Listed below are 7 sheets that contain sulfur with their band gap and maximum atomic spin moment. The values were calculated in VASP at the r2SCAN level. The geometries used here came from an earlier relaxation with LDA.

| crystal | band gap (eV) | max. spin moment of an atom (μB) |
|---|---|---|
| TaVSnS6 | 0.000 | 1.5 |
| MnSnP2Se5S | 1.184 | 4.3 |
| TaVPdS6 | 0.000 | 1.6 |
| MnSnP2Se4S2 | 1.247 | 4.3 |
| MnSnP2SeS5 | 1.390 | 4.3 |
| MnSnP2S6 | 1.479 | 4.3 |
| TaVPtS6 | 0.000 | 1.7 |

The 3 crystals that contain vanadium had a mean band gap of 0.000 eV, the others one of 1.325 eV. The band gap tended to follow the maximum atomic spin moment. Crystals whose maximum atomic spin moment was larger generally showed a larger band gap.